### Calculated maximum atomic spin moment and density of states near the Fermi level for point defects in crystals that contain nickel

For 11 point defects in crystals that contain nickel, maximum atomic spin moment and density of states near the Fermi level were calculated with LAK, using VASP. The table gives the results. The crystal structures were relaxed beforehand with PBEsol.

| crystal | crystal structure | defect | max. spin moment of an atom (μB) | DOS within 0.4 eV of the Fermi level (states/eV per atom) |
|---|---|---|---|---|
| CaHfNi10 | P6/mmm | 10% Cd | 0.5 | 0.794 |
| Ni | hcp | 6.25% Pt | 0.8 | 1.058 |
| ZrNi2 | cubic Laves | 25% Fe | 2.8 | 0.878 |
| FeNi | P4/mmm | 25% Cu | 2.9 | 0.494 |
| Fe5Ni3 | C222 | 20% Zn, +2% biaxial strain in the (001) plane | 3.0 | 0.620 |
| MnFe3Ni2 | P4/mmm | 25% Cu | 3.2 | 0.421 |
| FeCoNiPt | Pmmm | 25% Al | 3.2 | 0.378 |
| FeNi5Pt2 | P4/mmm | 20% Pd | 3.3 | 0.728 |
| Al4NiIr2Ru | R-3m | 25% Fe | 3.4 | 0.246 |
| MnNi2Sn | Heusler | 25% Mg | 3.9 | 0.527 |
| MnNi2Sb | Heusler | Al-doped, cell of 32 atoms | 3.9 | 0.417 |

- Mean maximum atomic spin moment: 3.7 μB for the 3 crystals that contain manganese, 2.5 μB for the others.
- Crystals with a larger maximum atomic spin moment mostly have a lower density of states near the Fermi level.
- MnNi2Sn with 25% Mg and FeCoNiPt with 25% Al go against this. MnNi2Sn with 25% Mg has the larger maximum atomic spin moment (3.9 μB against 3.2 μB), yet its density of states near the Fermi level is higher: 0.527 states/eV per atom against 0.378 states/eV per atom.